### Crystals of two elements: band gap and elastic constant C44

The table below lists the band gap and elastic constant C44 of 13 crystals of two elements, all calculated with GFN1-xTB in tblite.

```
crystal    structure  band gap (eV)  C44 (GPa)
SiC7           P-43m           4.64        341
GeC7           P-43m           4.48        318
GeC3           P-4m2           3.23        231
GeC      zinc blende           3.02        133
GeC         wurtzite           2.98         90
CuI         wurtzite           2.70         15
BP       zinc blende           2.08        158
Si3C5          P-43m           1.98        216
AgBr       rock salt           1.80          6
WSe2        P6_3/mmc           1.35         18
Si7Ge3           R3m           0.42         38
Ge5C7           P3m1           0.00         13
Si7Sn          I-42m           0.00         51
```

The elastic constant C44 and the band gap mostly rise together here. The tendency does not hold everywhere. Compare Si7Sn and AgBr: the elastic constant C44 is 51 GPa for Si7Sn and 6 GPa for AgBr, while the band gap is 0.00 eV for Si7Sn and 1.80 eV for AgBr, so the band gap of Si7Sn is smaller. The highest elastic constant C44 belongs to SiC7 (341 GPa). The lowest elastic constant C44 belongs to AgBr (6 GPa).